# Formation energy, transverse speed of sound, density and elastic constant C13 for a set of crystals of four elements

We calculated the formation energy, transverse speed of sound, density and elastic constant C13 of 17 crystals of four elements with PBEsol. The calculations used the unnamed code. The table gives the results.

| crystal | structure | formation energy (eV/atom) | transverse speed of sound (km/s) | density (g/cm³) | C13 (GPa) |
|---|---|---|---|---|---|
| TaWSi2C4 | P3m1 | 0.13 | 3.29 | 8.25 | 145 |
| Nb2VCN2 | P-6m2 | −0.92 | 5.08 | 7.56 | 130 |
| Ba2HfTiO6 | P4/mmm | −3.32 | 3.87 | 7.36 | 95 |
| ZnIn2SnO6 | R3 | −1.60 | 2.86 | 7.02 | 101 |
| Ti2MoCN2 | P3m1 | −1.20 | 5.27 | 6.66 | 214 |
| Zr3Al3Cu2Rh | P-62m | −0.60 | 3.22 | 6.55 | 117 |
| LaTaGe2O8 | I-4m2 | −2.34 | 3.17 | 6.51 | 123 |
| ZnCdHgSe3 | P3m1 | −0.45 | 1.63 | 6.45 | 39 |
| Ba2ScSbO6 | P4/mmm | −2.70 | 3.82 | 6.45 | 75 |
| Ca3Ag3SbAs2 | P-62m | −0.79 | 2.54 | 6.11 | 47 |
| CuGeAsTe | R3m | 0.00 | 1.80 | 5.81 | 44 |
| GeSn2Se2S | P3m1 | −0.38 | 2.18 | 5.78 | 35 |
| ZrZnCu2Se4 | I-4 | −0.59 | 1.54 | 5.54 | 63 |
| Sc3Al3Ga2Ni | P-62m | −0.71 | 4.16 | 4.57 | 66 |
| SrCu2SiS4 | I-42m | −0.93 | 2.33 | 4.02 | 58 |
| LaSc2S4Br | P4/mmm | −1.90 | 2.20 | 3.18 | 36 |
| Al2GaB3P6 | P3m1 | −0.20 | 4.89 | 3.02 | 46 |

Crystals with a higher transverse speed of sound tend to have a higher elastic constant C13. Al2GaB3P6 and ZnIn2SnO6 go against this trend. The transverse speed of sound of Al2GaB3P6 is higher (4.89 km/s against 2.86 km/s). Yet its elastic constant C13 is lower: 46 GPa against 101 GPa. Sc3Al3Ga2Ni and LaTaGe2O8 also break the trend. Sc3Al3Ga2Ni has the higher transverse speed of sound (4.16 km/s vs. 3.17 km/s), yet its elastic constant C13 is lower than that of LaTaGe2O8 (66 GPa vs. 123 GPa). On average, the transverse speed of sound is 1.78 km/s for the 3 crystals that contain selenium. For the rest, it is 3.46 km/s.